## Calculated density of states near the Fermi level, mean nearest-neighbour distance and surface energy of films with (10-10) faces

Below are 8 films with (10-10) faces with their density of states near the Fermi level, mean nearest-neighbour distance and surface energy, each calculated with PBEsol using Quantum ESPRESSO.

```json
[
  {"crystal": "AlCu(10-10)", "crystal structure": "R-3m", "film": "7.1 Å", "DOS within 0.2 eV of the Fermi level (states/eV per atom)": 0.3, "mean nearest-neighbour distance (Å)": 2.4707, "surface energy (J/m²)": 1.12},
  {"crystal": "Nb2CN(10-10)", "crystal structure": "R-3m", "film": "3.6 Å", "DOS within 0.2 eV of the Fermi level (states/eV per atom)": 0.5, "mean nearest-neighbour distance (Å)": 2.0550, "surface energy (J/m²)": 2.65},
  {"crystal": "ZrV2N3(10-10)", "crystal structure": "P-3m1", "film": "5.2 Å", "DOS within 0.2 eV of the Fermi level (states/eV per atom)": 0.5, "mean nearest-neighbour distance (Å)": 1.8991, "surface energy (J/m²)": 2.27},
  {"crystal": "PdTe(10-10)", "crystal structure": "NiAs type", "film": "7.2 Å", "DOS within 0.2 eV of the Fermi level (states/eV per atom)": 0.5, "mean nearest-neighbour distance (Å)": 2.7214, "surface energy (J/m²)": 0.55},
  {"crystal": "InNi(10-10)", "crystal structure": "P6/mmm", "film": "16.5 Å", "DOS within 0.2 eV of the Fermi level (states/eV per atom)": 0.6, "mean nearest-neighbour distance (Å)": 2.5637, "surface energy (J/m²)": 1.33},
  {"crystal": "RhPb(10-10)", "crystal structure": "P6/mmm", "film": "11.4 Å", "DOS within 0.2 eV of the Fermi level (states/eV per atom)": 0.6, "mean nearest-neighbour distance (Å)": 2.7268, "surface energy (J/m²)": 1.24},
  {"crystal": "V2C(10-10)", "crystal structure": "CdI2 type", "film": "9.9 Å", "DOS within 0.2 eV of the Fermi level (states/eV per atom)": 0.8, "mean nearest-neighbour distance (Å)": 1.9805, "surface energy (J/m²)": 3.62},
  {"crystal": "Pd(10-10)", "crystal structure": "P6_3/mmc", "film": "9.5 Å", "DOS within 0.2 eV of the Fermi level (states/eV per atom)": 2.1, "mean nearest-neighbour distance (Å)": 2.6910, "surface energy (J/m²)": 1.79}
]
```

At 2.7268 Å, the mean nearest-neighbour distance of RhPb(10-10) is the largest in the table. The smallest mean nearest-neighbour distance belongs to ZrV2N3(10-10), with 1.8991 Å. In most pairs of crystals, the one with the higher surface energy has the smaller mean nearest-neighbour distance. Compared with AlCu(10-10), Pd(10-10) has a higher surface energy (1.79 J/m² against 1.12 J/m²) and still a mean nearest-neighbour distance that is larger (2.6910 Å against 2.4707 Å).